The following table collects calculated band gaps for 11 crystals that contain sulfur. We obtain them with B3LYP in VASP 6.6.1. Before these calculations, the crystal structures were relaxed with r2SCAN. Unlike the other columns, the mean atomic mass comes from the formula alone, not from the calculations.

| crystal | band gap (eV) | mean atomic mass (u) |
|---|---|---|
| Ni3Pb2S2 (R-3m) | 0.0 | 94 |
| Zn5HgTe3S3 (P3m1) | 1.3 | 84 |
| Pb2TeS (Cm) | 1.7 | 144 |
| LuNbS4 (I4_1/a) | 1.8 | 66 |
| K5CuS3 (P-62m) | 2.0 | 39 |
| RuS2 (Pa-3) | 2.2 | 55 |
| K5NaS3 (P-62m) | 2.7 | 35 |
| K5LiS3 (P-62m) | 2.9 | 33 |
| Ca3SeS2 (P-3m1) | 3.6 | 44 |
| ZnS (P6_3mc) | 3.7 | 49 |
| SiS2 (I-42d) | 4.7 | 31 |

The band gap and the mean atomic mass tend to move in opposite directions: a larger band gap usually comes with a lower mean atomic mass. Compare ZnS with K5NaS3: the band gap is 3.7 eV for ZnS and 2.7 eV for K5NaS3, while the mean atomic mass is 49 u and 35 u. So the crystal with the larger band gap here has the higher mean atomic mass.